The table lists the change in volume per atom and distance to the site's neighbours of 10 point defects in crystals that contain palladium. All values were calculated with PBE in VASP.

```
crystal     crystal structure                      defect  change in volume (%)  mean distance to neighbours (Å)
PdGe                     Pnma                    6.25% Si                 −0.56                           2.6364
HfPd3                P6_3/mmc                    8.33% Ta                 −0.25                           2.8045
Al2AgPd               Heusler                    6.25% Si                  0.22                           2.7285
PdPt2IrSi4                 Pm                    6.25% Al                  0.26                           2.6302
Hf2Al3Pd                 R-3m  Ag-doped, cell of 24 atoms                  0.73                           2.6502
LiCuPd2               Heusler  In-doped, cell of 32 atoms                  1.23                           2.7037
Co5Pd                   P-6m2                      20% Fe                  1.57                           2.5991
CoPdSi4                P4/mmm                      25% Cu                  1.97                           2.4253
ZnAl4Pd                  I422  Cd-doped, cell of 24 atoms                  2.46                           2.7532
MgPd3                  I4/mmm                    16.7% Cd                  4.06                           2.8643
```

The distance to the site's neighbours is largest for MgPd3 with 16.7% Cd, with 2.8643 Å. It is smallest for CoPdSi4 with 25% Cu, with 2.4253 Å. Knowing the change in volume per atom of a crystal here says little about its distance to the site's neighbours.